Table of surface energy, electron affinity and ionisation energy for films with (100) faces

The table below lists surface energy, electron affinity and ionisation energy for 8 films with (100) faces. All values were calculated with PBE in VASP.

```
crystal           crystal structure    film  surface energy (J/m²)  electron affinity (eV)  ionisation energy (eV)
AgInTe2(100)                P-42_1m  11.0 Å                    0.1                   4.663                     5.1
MnCdTe2(100)                 Pmn2_1   6.9 Å                    0.2                   4.308                     4.8
In3Sb2As(100)                  Imm2   4.6 Å                    0.3                   3.744                     4.9
Cd2SeS(100)                  Pmn2_1   6.4 Å                    0.3                   4.180                     5.8
Li3PSe4(100)                  I-42m  11.9 Å                    0.3                   3.894                     5.3
In5As4P(100)                  I-4m2   8.7 Å                    0.5                   4.112                     4.9
Al3Ga2Sb4As(100)               Imm2   8.7 Å                    0.5                   4.138                     4.7
SiO2(100)                  P4_32_12   7.6 Å                    0.6                   2.551                     8.0
```

Surface energy and electron affinity mostly move in opposite directions. Where the surface energy is higher, the electron affinity is usually smaller. Compare Al3Ga2Sb4As(100) with In3Sb2As(100). Al3Ga2Sb4As(100) has the higher surface energy of the two, 0.5 J/m² against 0.3 J/m². Its electron affinity is still larger, 4.138 eV against 3.744 eV. SiO2(100) has the highest surface energy in the table, at 0.6 J/m². AgInTe2(100) has the lowest, at 0.1 J/m².